For 10 crystals of space group I-4m2, the elastic constant C12 and shear modulus were calculated with PET-OMat-S, using UPET, and the results are collected in the following table. The mean atomic mass is not a result of the calculations. It follows directly from the chemical formula.

```json
[
  {"crystal": "TiAlAgRu", "C12 (GPa)": 177, "mean atomic mass (u)": 71, "shear modulus (GPa)": 28.88},
  {"crystal": "HfNiRuSi2", "C12 (GPa)": 154, "mean atomic mass (u)": 79, "shear modulus (GPa)": 81.24},
  {"crystal": "CdCu2O3", "C12 (GPa)": 107, "mean atomic mass (u)": 48, "shear modulus (GPa)": 27.70},
  {"crystal": "MgCu4O5", "C12 (GPa)": 91, "mean atomic mass (u)": 36, "shear modulus (GPa)": 20.58},
  {"crystal": "CaMnFeP2", "C12 (GPa)": 58, "mean atomic mass (u)": 43, "shear modulus (GPa)": 78.17},
  {"crystal": "GeSn3C2", "C12 (GPa)": 55, "mean atomic mass (u)": 75, "shear modulus (GPa)": 39.77},
  {"crystal": "Ge2Pb3C", "C12 (GPa)": 36, "mean atomic mass (u)": 130, "shear modulus (GPa)": 18.26},
  {"crystal": "Zn2Cd3TeS4", "C12 (GPa)": 28, "mean atomic mass (u)": 72, "shear modulus (GPa)": 19.35},
  {"crystal": "In5As4N", "C12 (GPa)": 27, "mean atomic mass (u)": 89, "shear modulus (GPa)": 27.23},
  {"crystal": "MgHg4Se5", "C12 (GPa)": 23, "mean atomic mass (u)": 122, "shear modulus (GPa)": 14.94}
]
```

The highest elastic constant C12 is found for TiAlAgRu and the lowest for MgHg4Se5. As the shear modulus increases, the elastic constant C12 mostly increases too.

Compare CaMnFeP2 with TiAlAgRu. The shear modulus is higher for CaMnFeP2 (78.17 GPa, against 28.88 GPa), while the elastic constant C12 of CaMnFeP2 is lower (58 GPa, against 177 GPa). Although the shear modulus is almost equal for CdCu2O3 (27.70 GPa) and In5As4N (27.23 GPa), the elastic constant C12 differs markedly, at 107 GPa against 27 GPa.